Effective electron mass and bulk modulus of crystals of three elements

We calculated effective electron mass and bulk modulus for 9 crystals of three elements. All values come from PBEsol+D3 calculations carried out in GPAW.

| crystal | structure | electron mass (mₑ) | bulk modulus (GPa) |
|---|---|---|---|
| CsNa2Sb | Heusler | 0.269 | 19.6 |
| CsNa2As | Heusler | 0.081 | 20.2 |
| CsCdBr3 | cubic perovskite | 0.148 | 34.2 |
| CsZnCl3 | cubic perovskite | 0.213 | 44.4 |
| Ba4SeS3 | Pm-3m | 0.394 | 45.6 |
| Al3AsP2 | P3m1 | 0.316 | 84.4 |
| Ga3AsP2 | P3m1 | 0.086 | 84.4 |
| SiGeC6 | P-4m2 | 0.466 | 283.5 |
| GaB3N4 | P-43m | 0.528 | 324.2 |

The effective electron mass ranges from 0.081 mₑ for CsNa2As to 0.528 mₑ for GaB3N4. On the whole, effective electron mass and bulk modulus rise together in this table: where the effective electron mass is larger, the bulk modulus is mostly higher too. The tendency does not hold for CsNa2Sb and Ga3AsP2. Although the effective electron mass of CsNa2Sb is larger (0.269 mₑ compared with 0.086 mₑ), its bulk modulus of 19.6 GPa is lower than the 84.4 GPa of Ga3AsP2. The mean effective electron mass is 0.178 mₑ for the 4 crystals that contain caesium and 0.358 mₑ for all other entries.